### Density of states near the Fermi level and density for a set of crystals that contain lead

The following table collects the calculated density of states near the Fermi level and density of 9 crystals that contain lead. The calculations were carried out in GPAW at the PBEsol level.

\begin{tabular}{lrrr}
\hline
crystal & structure & DOS within 0.2 eV of the Fermi level (states/eV per atom) & density (g/cm³) \\
\hline
Ni2AuPb & Heusler & 0.611 & 14.4 \\
PtPb2 & I4/mcm & 0.536 & 14.6 \\
Y2InPdPb4 & P4/mmm & 0.505 & 10.4 \\
GePb & I-4m2 & 0.494 & 9.4 \\
GePb6C & Pm & 0.451 & 10.0 \\
NbPbC2 & P-3m1 & 0.364 & 8.2 \\
Ca2Ge3Pb3 & P-4m2 & 0.358 & 7.9 \\
Ag2Pb2TeC & P-6m2 & 0.291 & 9.2 \\
BePbS2 & R-3m & 0.090 & 6.4 \\
\hline
\end{tabular}

A higher density of states near the Fermi level goes, as a rule, with a higher density. Of Ni2AuPb and PtPb2, it is Ni2AuPb that has the higher density of states near the Fermi level (0.611 states/eV per atom, against 0.536 states/eV per atom for PtPb2). Its density, however, is lower: 14.4 g/cm³ against 14.6 g/cm³. The density of states near the Fermi level ranges from 0.090 states/eV per atom for BePbS2 to 0.611 states/eV per atom for Ni2AuPb.